### Electron affinity and minimum direct gap of films that contain oxygen

This table holds calculated electron affinity and minimum direct gap for 13 films that contain oxygen. The calculations used r2SCAN and were run in VASP. Before these calculations, all structures had been relaxed with PBE.

| crystal | crystal structure | film | electron affinity (eV) | minimum direct gap (eV) |
|---|---|---|---|---|
| Ta2O5(010) | Cmmm | 19.7 Å | 4.57 | 2.3 |
| LaNbO4(001) | I4_1/a | 11.7 Å | 2.91 | 4.4 |
| SnO2(110) | I-42d | 6.2 Å | 5.99 | 2.1 |
| SiGeO4(100) | P-42_1m | 8.7 Å | 5.39 | 3.5 |
| Ge2N2O(110) | – | 9 Å, N at the surface | 5.04 | 2.3 |
| ZrHfO4(010) | P2_1/m | 7.2 Å | 2.18 | 4.1 |
| CaO(110) | rock salt | 6.8 Å | 1.13 | 2.7 |
| Bi2SeO2(101) | I4/mmm | 7.5 Å | 2.90 | 2.1 |
| NbGaO4(100) | Cmmm | 13.1 Å | 6.19 | 1.7 |
| Ba2YTaO6(110) | Fm-3m | 6.0 Å | 2.51 | 2.7 |
| GeO2(001) | Pa-3 | 4.8 Å | 6.32 | 1.6 |
| SiO2(110) | I-42d | 8.9 Å | 4.35 | 4.2 |
| CsClO3(100) | Pmn2_1 | 6.6 Å | 0.61 | 6.0 |

The electron affinity ranges from 0.61 eV for CsClO3(100) to 6.32 eV for GeO2(001). The minimum direct gap and the electron affinity tend to move in opposite directions in this table. The tendency does not hold for SiGeO4(100) and Bi2SeO2(101). Here SiGeO4(100) has the larger minimum direct gap, 3.5 eV against 2.1 eV, but a larger electron affinity, 5.39 eV against 2.90 eV. The mean electron affinity is 5.58 eV for crystals that contain germanium, of which there are 3. For the rest it is 3.33 eV.